Calculated values of mean nearest-neighbour distance, effective hole mass, band gap and density for crystals of space group P3m1

We calculated the mean nearest-neighbour distance, effective hole mass, band gap and density of 13 crystals of space group P3m1 with PBEsol in CP2K 2026.2. The table reports the results.

| crystal | mean nearest-neighbour distance (Å) | hole mass (mₑ) | band gap (eV) | density (g/cm³) |
|---|---|---|---|---|
| LuScO3 | 2.1464 | 0.8 | 3.546 | 7.592 |
| Ba2SrTi3O9 | 2.0652 | 1.3 | 2.134 | 5.745 |
| BaSr2Ti3O9 | 2.0691 | 1.1 | 2.001 | 5.443 |
| La2HSeSF | 2.6094 | 0.9 | 1.658 | 5.886 |
| MgZn2CdS4 | 2.3724 | 0.5 | 1.471 | 3.784 |
| SrHfCO | 2.1272 | 1.4 | 1.356 | 6.664 |
| HfSiC2 | 1.9440 | 1.1 | 1.261 | 7.430 |
| Al2GaAs2P | 2.4276 | 0.2 | 1.167 | 3.750 |
| MgCd3Se2S2 | 2.5525 | 0.3 | 0.825 | 4.577 |
| Al2InAs2P | 2.4615 | 0.2 | 0.798 | 4.001 |
| CdPbTe2 | 2.9007 | 0.4 | 0.475 | 5.885 |
| Ba3SrTaNbS9 | 2.5906 | 0.7 | 0.369 | 4.369 |
| Pb2SbCl | 3.0623 | 1.0 | 0.302 | 6.410 |

Among these crystals, LuScO3 reaches the largest band gap. The crystal with the smallest band gap is Pb2SbCl. As a rule, a larger band gap goes with a smaller mean nearest-neighbour distance, though the rule need not hold for every pair. The tendency does not hold for LuScO3 and HfSiC2. Although the band gap is larger for LuScO3, at 3.546 eV compared with 1.261 eV, its mean nearest-neighbour distance of 2.1464 Å is larger than the 1.9440 Å of HfSiC2. The 4 crystals that contain oxygen have a mean band gap of 2.259 eV. The others average 0.925 eV.